For 9 crystals of space group P4/mmm, the table gives c-axis Drude plasma energy, Fermi velocity, density and basal-plane product of resistivity and mean free path. Everything in it was computed with r2SCAN in the unnamed code.

<table>
<tr><th>crystal</th><th>c-axis Drude plasma energy (eV)</th><th>mean Fermi velocity (×10⁵ m/s)</th><th>density (g/cm³)</th><th>basal-plane product of resistivity and mean free path (×10⁻¹⁶ Ω m²)</th></tr>
<tr><td>Zr2TiZn</td><td>3.45</td><td>2.773</td><td>6.29</td><td>9.0</td></tr>
<tr><td>TiAg3</td><td>4.61</td><td>4.069</td><td>9.02</td><td>8.2</td></tr>
<tr><td>TiGa3</td><td>5.21</td><td>4.918</td><td>6.41</td><td>9.7</td></tr>
<tr><td>NbRh</td><td>7.79</td><td>6.374</td><td>10.40</td><td>5.8</td></tr>
<tr><td>MgTaPt2</td><td>6.23</td><td>6.678</td><td>15.62</td><td>12.4</td></tr>
<tr><td>Zn3Ni</td><td>7.65</td><td>6.772</td><td>8.24</td><td>8.5</td></tr>
<tr><td>AlGaNi2</td><td>6.91</td><td>7.095</td><td>7.52</td><td>7.1</td></tr>
<tr><td>HfTaC2</td><td>7.04</td><td>8.508</td><td>13.59</td><td>10.2</td></tr>
<tr><td>MgZn2Cu</td><td>8.10</td><td>12.331</td><td>6.20</td><td>10.3</td></tr>
</table>

There is a general tendency for the c-axis Drude plasma energy to be higher where the Fermi velocity is higher, with some exceptions. One exception is AlGaNi2 compared with NbRh: the Fermi velocity of AlGaNi2 is higher (7.095 ×10⁵ m/s against 6.374 ×10⁵ m/s), but its c-axis Drude plasma energy is lower, at 6.91 eV against 7.79 eV.